Formation energy, density and mean nearest-neighbour distance of crystals that contain tellurium

For 16 crystals that contain tellurium, the table gives the formation energy, density and mean nearest-neighbour distance. The calculations used SevenNet-0+D3(BJ) as implemented in SevenNet. The column for mean atomic mass is derived from the formula alone.

<table>
<tr><th>crystal</th><th>formation energy (eV/atom)</th><th>mean atomic mass (u)</th><th>density (g/cm³)</th><th>mean nearest-neighbour distance (Å)</th></tr>
<tr><td>BaMgTe2O7 (Ama2)</td><td>-1.92</td><td>48.08</td><td>5.57</td><td>2.01</td></tr>
<tr><td>BaSrTe2O6 (Pm)</td><td>-2.05</td><td>57.61</td><td>5.43</td><td>2.05</td></tr>
<tr><td>Zr2TeO3 (Pmm2)</td><td>-2.48</td><td>59.67</td><td>5.06</td><td>2.17</td></tr>
<tr><td>Ga4TeSe3 (P3m1)</td><td>-0.50</td><td>80.43</td><td>5.16</td><td>2.48</td></tr>
<tr><td>GaCuTe2 (I-42d)</td><td>-0.21</td><td>97.12</td><td>6.01</td><td>2.57</td></tr>
<tr><td>GaInTeSe (P3m1)</td><td>-0.38</td><td>97.78</td><td>5.48</td><td>2.63</td></tr>
<tr><td>Cd4TeSe3 (P3m1)</td><td>-0.51</td><td>101.77</td><td>5.61</td><td>2.67</td></tr>
<tr><td>Hg4TeSe3 (P3m1)</td><td>-0.16</td><td>145.86</td><td>7.82</td><td>2.69</td></tr>
<tr><td>Mg2Zn3Cd2Te7 (R3m)</td><td>-0.50</td><td>97.34</td><td>5.16</td><td>2.70</td></tr>
<tr><td>ZnCd2Te3 (Imm2)</td><td>-0.37</td><td>112.17</td><td>5.76</td><td>2.70</td></tr>
<tr><td>MnCdTe2 (R3m)</td><td>-0.21</td><td>105.64</td><td>5.41</td><td>2.72</td></tr>
<tr><td>Hg4Te3Se (P-43m)</td><td>-0.12</td><td>158.02</td><td>7.74</td><td>2.76</td></tr>
<tr><td>Bi2Sb2TeSe2S3 (Pm)</td><td>-0.32</td><td>104.32</td><td>6.55</td><td>2.77</td></tr>
<tr><td>Sb4Te3S3 (C2/m)</td><td>-0.19</td><td>96.60</td><td>5.68</td><td>2.79</td></tr>
<tr><td>Sb2As2Te3Se3 (Cm)</td><td>-0.14</td><td>101.31</td><td>6.30</td><td>2.79</td></tr>
<tr><td>BiSbTeSe2 (C2/m)</td><td>-0.29</td><td>123.26</td><td>7.07</td><td>2.87</td></tr>
</table>

In general, a higher formation energy goes with a higher density, with some exceptions. For MnCdTe2 and Cd4TeSe3 the order is not as expected. MnCdTe2 has a higher formation energy (-0.21 eV/atom against -0.51 eV/atom) and a lower density (5.41 g/cm³ against 5.61 g/cm³). Sb4Te3S3 and Bi2Sb2TeSe2S3 are also an exception. Sb4Te3S3 has the higher formation energy (-0.19 eV/atom against -0.32 eV/atom), yet its density is lower (5.68 g/cm³ against 6.55 g/cm³). The formation energy ranges from -2.48 eV/atom for Zr2TeO3 to -0.12 eV/atom for Hg4Te3Se. Averaged over the 3 crystals that contain oxygen, the formation energy is -2.15 eV/atom. The other crystals average -0.30 eV/atom.